# Band gap and mean nearest-neighbour distance of crystals of space group P2_1/m that contain nitrogen

For each of 10 crystals of space group P2_1/m that contain nitrogen, the workflow calculated the band gap and mean nearest-neighbour distance with PBEsol, using Quantum ESPRESSO. The results are collected in the following table.

| crystal | band gap (eV) | mean nearest-neighbour distance (Å) |
|---|---|---|
| BaCSNCl | 3.910 | 1.99 |
| LaCN2Cl | 3.339 | 1.84 |
| Si2SnN4 | 2.193 | 1.77 |
| HfSn2N4 | 0.862 | 2.04 |
| Sc3AlN4 | 0.193 | 2.16 |
| YSc2N3 | 0.000 | 2.25 |
| TaNb3N4 | 0.000 | 2.13 |
| HfTaNbN3 | 0.000 | 2.17 |
| Zr2TiN3 | 0.000 | 2.18 |
| ZrHfCN | 0.000 | 2.28 |

The two properties tend to move in opposite directions: where the mean nearest-neighbour distance is larger, the band gap is usually smaller. The comparison between BaCSNCl and Si2SnN4 departs from this pattern, since BaCSNCl has the larger mean nearest-neighbour distance, 1.99 Å against 1.77 Å, while its band gap is larger, 3.910 eV against 2.193 eV. Averaged over the 3 crystals that contain carbon, the band gap is 2.416 eV. For the rest of the table the mean is 0.464 eV.